## Crystals that contain cobalt: calculated maximum atomic spin moment, density of states near the Fermi level and degree of spin polarisation near the Fermi level

Here I report calculated maximum atomic spin moment, density of states near the Fermi level and degree of spin polarisation near the Fermi level for 10 crystals that contain cobalt. All values come from PBE+U calculations carried out in GPAW. All structures were relaxed with PBEsol prior to the calculations reported here.

<table>
<tr><th>crystal</th><th>max. spin moment of an atom (μB)</th><th>DOS within 0.2 eV of the Fermi level (states/eV per atom)</th><th>degree of spin polarisation (%)</th></tr>
<tr><td>MnCoAg2O4 (I-4m2)</td><td>4.029</td><td>0.47</td><td>38.37</td></tr>
<tr><td>La2VCoO6 (P4/mmm)</td><td>3.009</td><td>0.33</td><td>1.74</td></tr>
<tr><td>SrCoO3 (cubic perovskite)</td><td>2.599</td><td>0.50</td><td>57.83</td></tr>
<tr><td>ZnCoTeO (P3m1)</td><td>2.455</td><td>0.49</td><td>65.95</td></tr>
<tr><td>CaCoO3 (cubic perovskite)</td><td>2.188</td><td>0.59</td><td>71.19</td></tr>
<tr><td>Y2Co2S3O3 (P-4m2)</td><td>2.057</td><td>0.27</td><td>54.73</td></tr>
<tr><td>CdCoO3 (P4/mmm)</td><td>1.981</td><td>0.43</td><td>59.50</td></tr>
<tr><td>La2VCoSe6 (P4/mmm)</td><td>1.924</td><td>0.35</td><td>39.14</td></tr>
<tr><td>CaLaCo2O6 (Fm-3m)</td><td>1.856</td><td>0.82</td><td>81.56</td></tr>
<tr><td>BaCoO3 (P6_3/mmc)</td><td>0.843</td><td>0.31</td><td>97.43</td></tr>
</table>

A larger maximum atomic spin moment mostly goes along with a lower degree of spin polarisation near the Fermi level in this set. Compare ZnCoTeO and La2VCoSe6. The maximum atomic spin moment of ZnCoTeO is larger (2.455 μB against 1.924 μB), but its degree of spin polarisation near the Fermi level is higher (65.95 % against 39.14 %), contrary to the tendency. At the upper end of the maximum atomic spin moment values lies MnCoAg2O4 with 4.029 μB. At the lower end lies BaCoO3 with 0.843 μB.